Crystals of space group P-62m: density, volume per atom, band gap and lattice parameter c

The table lists the density, volume per atom, band gap and lattice parameter c of 7 crystals of space group P-62m, calculated with rVV10 in the unnamed plane-wave code.

<table>
<tr><th>crystal</th><th>density (g/cm³)</th><th>volume per atom (Å³)</th><th>band gap (eV)</th><th>c (Å)</th></tr>
<tr><td>AlB5Sb6</td><td>4.40</td><td>25.54</td><td>0.0</td><td>7.8605</td></tr>
<tr><td>AlB5As6</td><td>3.58</td><td>20.50</td><td>0.4</td><td>7.6282</td></tr>
<tr><td>AlB5P6</td><td>2.04</td><td>18.06</td><td>0.5</td><td>7.4391</td></tr>
<tr><td>Si3GeSn2C6</td><td>3.77</td><td>17.12</td><td>0.9</td><td>7.1641</td></tr>
<tr><td>Si3Ge2SnC6</td><td>3.55</td><td>16.37</td><td>1.2</td><td>7.1664</td></tr>
<tr><td>B6P5N</td><td>2.00</td><td>16.19</td><td>0.4</td><td>7.7238</td></tr>
<tr><td>AlB5N6</td><td>2.32</td><td>9.85</td><td>3.7</td><td>6.6040</td></tr>
</table>

The band gap is largest for AlB5N6 and smallest for AlB5Sb6, with values of 3.7 eV and 0.0 eV. There is a general tendency for the band gap to be smaller in crystals where the lattice parameter c is larger. Compare Si3Ge2SnC6 and Si3GeSn2C6: the lattice parameter c of Si3Ge2SnC6 is larger (7.1664 Å against 7.1641 Å), while its band gap of 1.2 eV is larger than the 0.9 eV of Si3GeSn2C6.